The rows hold 11 point defects in crystals that contain sulfur. Their distance to the site's neighbours and substitution energy are calculated values, obtained with PBE+D3(BJ) in GPAW.

```
crystal    crystal structure                                                                defect  mean distance to neighbours (Å)  substitution energy (eV)
Ga2SeS                  P3m1                                            As-doped, cell of 32 atoms                           2.4034                       1.6
ZrSnS4                  P3m1                                            Al-doped, cell of 24 atoms                           2.4549                      −0.4
W4Te3S5                 P3m1                                            Ta-doped, cell of 36 atoms                           2.4624                      −1.3
Mo2Se3S               Pmn2_1                                            As-doped, cell of 24 atoms                           2.5231                       1.4
MoS2                P6_3/mmc  As-doped, +1.5% biaxial strain in the (0001) plane, cell of 24 atoms                           2.5291                       1.9
WMoS4                  P-6m2                                            Sb-doped, cell of 24 atoms                           2.5297                       5.5
VMoS4                  P-6m2                                            As-doped, cell of 24 atoms                           2.5430                       1.9
Nb4Se5S3                P3m1                                            Br-doped, cell of 36 atoms                           2.6562                      −0.5
NbW3S8                 P-6m2                                            Sb-doped, cell of 36 atoms                           2.7669                       2.8
Pt2TeSe2S                  –                                     In-doped, sheet, cell of 24 atoms                           2.8083                       0.3
Ga4SeS3                 P3m1                                             I-doped, cell of 32 atoms                           2.8207                       1.4
```

Distance to the site's neighbours and substitution energy show no clear relation in this table. Sb-doped WMoS4 and As-doped VMoS4 have nearly the same distance to the site's neighbours, 2.5297 Å and 2.5430 Å. Their substitution energy differs clearly, 5.5 eV against 1.9 eV. At the top for substitution energy stands Sb-doped WMoS4, with 5.5 eV. At the bottom stands Ta-doped W4Te3S5, with −1.3 eV. Neutral defects only. Each energy assumes atoms are exchanged with the pure elements.